### Single layers and their ionisation energy, band gap and electron affinity

Calculations with SCAN in VASP 6.6.1 provide the ionisation energy, band gap and electron affinity of 10 single layers, which are given in the table below. The geometries entering these calculations come from an earlier relaxation with LDA.

| crystal | ionisation energy (eV) | band gap (eV) | electron affinity (eV) |
|---|---|---|---|
| Zr2PtSnSe8 | 5.69 | 0.61 | 5.08 |
| BiSbSe3 | 5.66 | 0.78 | 4.88 |
| CrSnTe3 | 4.80 | 0.18 | 4.62 |
| CrGeTe3 | 4.87 | 0.28 | 4.59 |
| BiSbTe3 | 5.15 | 0.86 | 4.29 |
| WMoS4 | 6.01 | 1.98 | 4.03 |
| WMoSeS3 | 5.81 | 1.91 | 3.91 |
| W3MoSe2S6 | 5.75 | 1.94 | 3.81 |
| WMoSe4 | 5.38 | 1.71 | 3.67 |
| WMoTe4 | 4.88 | 1.32 | 3.57 |

A tendency can be seen in the table: a larger electron affinity mostly comes with a smaller band gap. WMoS4 and WMoTe4 form an exception: with electron affinity values of 4.03 eV and 3.57 eV, the band gap of WMoS4 (1.98 eV) is larger than that of WMoTe4 (1.32 eV).